# Values of maximum shift of a host atom and density of states near the Fermi level in point defects in crystals that contain carbon

The following table gives calculated maximum shift of a host atom and density of states near the Fermi level for 9 point defects in crystals that contain carbon. The calculations used r2SCAN as implemented in VASP 6.6.1.

| crystal | crystal structure | defect | max. shift of a host atom (Å) | DOS within 0.4 eV of the Fermi level (states/eV per atom) |
|---|---|---|---|---|
| MgZrInC | P-6m2 | Mg-on-In antisite (next to 6 In and 6 Zr), cell of 32 atoms | 0.033 | 0.318 |
| TiW2CN2 | P-6m2 | C-on-N antisite, cell of 24 atoms | 0.012 | 0.286 |
| Hf2TiCN2 | P3m1 | N vacancy (next to 6 Hf), cell of 23 atoms | 0.029 | 0.310 |
| Nb2AsC | P6_3/mmc | H interstitial, cell of 33 atoms | 0.195 | 0.334 |
| Si2Ge3C | P3m1 | O interstitial, cell of 25 atoms | 0.432 | 0.081 |
| W2MoC3 | P-6m2 | W-on-Mo antisite, cell of 24 atoms | 0.005 | 0.157 |
| TiNbC2 | R-3m | Nb-on-Ti antisite, cell of 28 atoms | 0.021 | 0.310 |
| SiGe2C | P3m1 | Si interstitial, cell of 37 atoms | 2.235 | 0.175 |
| TaMo2Si2C5 | P3m1 | Li interstitial, cell of 41 atoms | 0.679 | 0.442 |

The density of states near the Fermi level does not follow the maximum shift of a host atom in any evident manner here. The maximum shift of a host atom ranges from 0.005 Å for the W-on-Mo antisite in W2MoC3 to 2.235 Å for the Si interstitial in SiGe2C. The mean maximum shift of a host atom is 1.115 Å for the 3 crystals that contain silicon and 0.049 Å for all other crystals in the table.